Results for crystals that contain nitrogen: Fermi velocity and density of states near the Fermi level

This table contains Fermi velocity and density of states near the Fermi level of 6 crystals that contain nitrogen. The values come from vdW-DF-C09 calculations run in SIESTA. Structures used here come from an earlier relaxation with PBE. Mean atomic masses are derived from the formulas, not from the calculations.

```
crystal  structure  mean Fermi velocity (×10⁵ m/s)  mean atomic mass (u)  DOS within 0.2 eV of the Fermi level (states/eV per atom)
CrN        WC type                             3.4                 33.00                                                      0.694
TiNbCN         R3m                             6.2                 41.70                                                      0.348
ZrTiN2      P4/mmm                             7.3                 41.78                                                      0.417
ZrHfN2      P4/mmm                            10.3                 74.43                                                      0.308
ZrMoN2      P4/mmm                             5.0                 53.80                                                      0.663
AlWN2         P3m1                             2.4                 59.71                                                      0.686
```

Crystals with a higher Fermi velocity tend to have a lower density of states near the Fermi level. The tendency does not hold for CrN compared with AlWN2. With Fermi velocity values of 3.4 ×10⁵ m/s and 2.4 ×10⁵ m/s, their densities of states near the Fermi level are 0.694 states/eV per atom and 0.686 states/eV per atom, so the density of states near the Fermi level of CrN is higher. Of the crystals listed, 3 contain zirconium. Their mean Fermi velocity is 7.5 ×10⁵ m/s, against 4.0 ×10⁵ m/s for the others. ZrHfN2 has the highest Fermi velocity, at 10.3 ×10⁵ m/s. AlWN2 has the lowest, at 2.4 ×10⁵ m/s.